Maximum zone-centre phonon frequency without LO shift and elastic constant C11 for a set of crystals that contain vanadium

The maximum zone-centre phonon frequency without LO shift and elastic constant C11 given below were computed for 8 crystals that contain vanadium at the MACE-MPA-0 level, with MACE used for all runs.

| crystal | structure | max. phonon at Γ, no LO shift (cm⁻¹) | C11 (GPa) |
|---|---|---|---|
| V7Cu | Im-3m | 249 | 227.6 |
| Zr2HfVN4 | P4mm | 593 | 420.3 |
| TaNbV2C4 | P4/mmm | 684 | 551.5 |
| ScVIr6B | F-43m | 684 | 479.6 |
| V3Ge2Sn2C3 | P3m1 | 555 | 117.0 |
| Ta2NbVC2 | P3m1 | 586 | 451.3 |
| TaVB2 | P-6m2 | 665 | 202.8 |
| TiV | I4_1/amd | 158 | 135.2 |

Averaged over the 3 crystals that contain tantalum, the maximum zone-centre phonon frequency without LO shift comes to 645 cm⁻¹, while the other crystals give a mean of 448 cm⁻¹. Where a crystal has a higher maximum zone-centre phonon frequency without LO shift than another, its elastic constant C11 is in most cases higher as well. An exception is found for TaVB2 and Ta2NbVC2: TaVB2 has the higher maximum zone-centre phonon frequency without LO shift of the two (665 cm⁻¹ against 586 cm⁻¹), yet its elastic constant C11 is lower (202.8 GPa against 451.3 GPa).